### Films with (110) faces compared by ionisation energy, minimum direct gap and electron affinity

The table below lists the ionisation energy, minimum direct gap and electron affinity of 6 films with (110) faces, as calculated with PBE+D3 in GPAW. The geometries were not relaxed with the method used here but beforehand with LDA.

| crystal | crystal structure | film | ionisation energy (eV) | minimum direct gap (eV) | electron affinity (eV) |
|---|---|---|---|---|---|
| BP(110) | – | 8 Å, P at the surface | 5.64 | 1.08 | 5.2 |
| B5As2P3(110) | – | 8 Å, As at the surface | 5.18 | 1.33 | 4.8 |
| B5P3N2(110) | – | 8 Å, N at the surface | 5.01 | 0.89 | 4.5 |
| InP(110) | zinc blende | 12.4 Å | 5.11 | 1.29 | 3.9 |
| InAs(110) | zinc blende | 4.3 Å | 5.04 | 1.59 | 3.5 |
| LiSi2N3(110) | Cmc2_1 | 13.7 Å | 5.51 | 3.88 | 1.8 |

On the whole, the electron affinity is smaller where the minimum direct gap is larger, though the tendency is not without exceptions. Not every pair fits, however. For BP(110) and B5P3N2(110) the minimum direct gap is 1.08 eV and 0.89 eV, and the electron affinity is 5.2 eV and 4.5 eV, so the larger minimum direct gap here goes with the larger electron affinity. The 3 crystals that contain boron have a mean electron affinity of 4.8 eV, the others one of 3.1 eV. Looking down the column for electron affinity, we find the largest value for BP(110) (5.2 eV) and the smallest for LiSi2N3(110) (1.8 eV).